For 17 point defects in crystals that contain calcium, I calculated change in volume per atom, distance to the site's neighbours and density of states near the Fermi level with PBEsol in VASP 6.6.1, and the table collects them.

```
crystal     crystal structure                      defect  change in volume (%)  mean distance to neighbours (Å)  DOS within 0.4 eV of the Fermi level (states/eV per atom)
CaHgGeSb2               P-6m2                      25% Sc                -0.811                            3.472                                                       0.42
Ca2Ni6P5               I4/mmm                      20% As                 3.045                            2.364                                                       0.57
CaPt5                  P6/mmm  Zr-doped, cell of 36 atoms                -0.404                            3.321                                                       0.67
CaNi2Si              P6_3/mmc  Zn-doped, cell of 32 atoms                 0.944                            2.452                                                       0.53
CaSiGe                    R3m                    6.25% Sb                 0.749                            2.626                                                       0.28
CaSi2                    R-3m                      25% Al                 5.732                            2.362                                                       0.30
CaZn2Sb2                P-3m1  Te-doped, cell of 30 atoms                 0.513                            2.832                                                       0.16
CaPbBi2                P4/mmm                    12.5% Ag                -1.586                            3.364                                                       0.48
CaPd3O4                 Pm-3n   F-doped, cell of 32 atoms                 1.357                            2.117                                                       0.23
Ca2AlCd2As                P-6  Ge-doped, cell of 36 atoms                -0.372                            2.933                                                       0.27
CaNi2             cubic Laves  Hf-doped, cell of 24 atoms                -1.360                            2.888                                                       0.77
CaLaCd2               Heusler                      25% Sc                -2.349                            3.159                                                       0.81
CaGa                     Cmcm                    12.5% Sn                 3.540                            2.775                                                       0.55
CaCdPb                  P-62m                    16.7% Sc                -1.722                            3.555                                                       0.31
Ca2SnPCl3              P4/mmm   S-doped, cell of 28 atoms                 0.695                            2.907                                                       0.16
CaMgNi4                 F-43m  Au-doped, cell of 24 atoms                 2.648                            2.556                                                       0.87
CaRh2             cubic Laves  Cd-doped, cell of 24 atoms                -0.924                            3.058                                                       1.04
```

Crystals with a larger distance to the site's neighbours mostly have a smaller change in volume per atom, though not in every case. Compare CaHgGeSb2 with 25% Sc with CaLaCd2 with 25% Sc: CaHgGeSb2 with 25% Sc has the larger distance to the site's neighbours, 3.472 Å against 3.159 Å, while its change in volume per atom of -0.811 % is larger than the -2.349 % of CaLaCd2 with 25% Sc. Splitting the table, the 3 crystals that contain cadmium average -1.481 % in change in volume per atom, and the others 1.010 %.